**Formation energy, maximum atomic spin moment and mean nearest-neighbour distance for crystals of space group Immm**

This table holds calculated formation energy, maximum atomic spin moment and mean nearest-neighbour distance for 9 crystals of space group Immm. The method was PBE, and the program was the unnamed code. The column of mean atomic mass needs no calculation. The formula fixes it.

```
crystal,formation energy (eV/atom),mean atomic mass (u),max. spin moment of an atom (μB),mean nearest-neighbour distance (Å)
Mn2Ni3,-0.02,57,3.23,2.4941
Cr2MoN3,-0.31,40,2.15,2.0644
Zr2Ti2VN5,-1.50,40,1.24,2.1671
NaLi5MnCl8,-1.70,26,4.36,2.5793
Mg3Cu2O5,-1.72,28,0.61,2.1160
AlInCu2F8,-2.22,35,0.07,1.9497
TiVW2O8,-2.31,50,1.33,1.9651
TiV3O8,-2.49,27,0.81,1.9233
TiNb2VO8,-2.63,34,1.45,1.9986
```

The mean nearest-neighbour distance spans from 1.9233 Å for TiV3O8 to 2.5793 Å for NaLi5MnCl8. A larger mean nearest-neighbour distance usually goes with a higher formation energy in this table. The trend fails for NaLi5MnCl8 against Cr2MoN3. Mean nearest-neighbour distance: 2.5793 Å and 2.0644 Å. Formation energy: -1.70 eV/atom and -0.31 eV/atom. The formation energy of NaLi5MnCl8 is lower despite the larger mean nearest-neighbour distance.